Table of crystals of space group P3m1 that contain nitrogen with elastic constant C44, elastic constant C33 and shear modulus

This table holds elastic constant C44, elastic constant C33 and shear modulus of 6 crystals of space group P3m1 that contain nitrogen. None of it is measured. I calculated everything with r2SCAN+D3(BJ)-ATM in the unnamed code. The mean atomic mass column comes straight from the formula.

| crystal | C44 (GPa) | C33 (GPa) | shear modulus (GPa) | mean atomic mass (u) |
|---|---|---|---|---|
| GaBPN | 94 | 463.08 | 129.2 | 31 |
| ZnSiN2 | 78 | 420.11 | 102.8 | 30 |
| AlBPN | 89 | 412.22 | 127.0 | 21 |
| InBPN | 51 | 388.39 | 80.1 | 43 |
| MgSiN2 | 65 | 345.26 | 91.6 | 20 |
| ScInN2 | 54 | 162.27 | 50.0 | 47 |

Crystals with a higher shear modulus mostly have a higher elastic constant C44 too. InBPN and ScInN2 go against this. InBPN has the higher shear modulus (80.1 GPa against 50.0 GPa), yet its elastic constant C44 is lower: 51 GPa against 54 GPa. Crystals that contain boron (3 of them) show a mean shear modulus of 112.1 GPa. The others show 81.5 GPa.